This memo covers 9 crystals of space group P4/mmm. Their effective electron mass and effective hole mass come from PBE calculations run in CP2K and are given in the table that follows. The structures used here were first relaxed with PBEsol. The tabulated values were then calculated on those fixed structures. The mean atomic mass is listed for reference only. It is taken from the formula and was not calculated.

| crystal | electron mass (mₑ) | hole mass (mₑ) | mean atomic mass (u) |
|---|---|---|---|
| CaHf2PbO6 | 0.604 | 0.51 | 70 |
| Na2BrCl | 0.353 | 1.10 | 40 |
| La2ZnSiO6 | 0.461 | 0.69 | 47 |
| Ba3ZrSn2O9 | 0.237 | 1.28 | 59 |
| TiGe2SnO6 | 0.282 | 1.41 | 41 |
| Ba2HfTiO6 | 0.630 | 1.16 | 60 |
| CsRbSn2Cl6 | 0.150 | 0.07 | 67 |
| Ti2SnPb3O9 | 0.688 | 0.47 | 65 |
| ZrTi2Pb3O9 | 0.714 | 0.42 | 64 |

- In most rows, a higher mean atomic mass is paired with a smaller effective hole mass. Treat this as a tendency, not a rule.
- A counterexample: CaHf2PbO6 (mean atomic mass 70 u, effective hole mass 0.51 mₑ) and ZrTi2Pb3O9 (mean atomic mass 64 u, effective hole mass 0.42 mₑ). The mean atomic mass of CaHf2PbO6 is higher, yet its effective hole mass is larger.
- Ba3ZrSn2O9 and Na2BrCl are a further exception. The mean atomic mass is higher for Ba3ZrSn2O9 (59 u) than for Na2BrCl (40 u), but the effective hole mass does not follow, since 1.28 mₑ for Ba3ZrSn2O9 is larger than 1.10 mₑ for Na2BrCl.
- The largest effective hole mass in the table belongs to TiGe2SnO6, and the smallest effective hole mass belongs to CsRbSn2Cl6.

These results do not establish that each crystal can be made. Some of them exist only as calculated structures.